**Net spin moment per atom, formation energy and volume per atom of crystals of space group C2**

For 9 crystals of space group C2 I calculated the net spin moment per atom, formation energy and volume per atom with PBE+U in VASP 6.6.1. The results are in the table that follows.

| crystal | net moment per atom (μB) | formation energy (eV/atom) | volume per atom (Å³) |
|---|---|---|---|
| La8Mn4O17 | 0.62 | −3.257 | 14.3 |
| CrCuP2O7 | 0.27 | −2.305 | 11.2 |
| Li4NiTeO6 | 0.17 | −2.006 | 9.4 |
| V4CoNiO12 | 0.06 | −2.119 | 14.0 |
| SrCo2Sb2O7 | 0.00 | −1.823 | 17.4 |
| MgFeAs2O7 | 0.36 | −1.995 | 12.5 |
| Sr2Ca2Mn9O17 | 1.23 | −2.349 | 12.8 |
| Li5Mn2CoO8 | 0.38 | −2.062 | 8.4 |
| V2Co2O3F9 | 0.44 | −2.464 | 13.4 |

No crystal in the table exceeds SrCo2Sb2O7 in formation energy (−1.823 eV/atom), and none falls below La8Mn4O17 (−3.257 eV/atom). In general, a larger net spin moment per atom goes with a lower formation energy in this set, with some exceptions.

Not every crystal fits. Compared with V4CoNiO12, MgFeAs2O7 has a larger net spin moment per atom (0.36 μB versus 0.06 μB) but a higher formation energy (−1.995 eV/atom versus −2.119 eV/atom). Averaged over the 3 crystals that contain manganese, the formation energy is −2.556 eV/atom, against −2.119 eV/atom for the rest.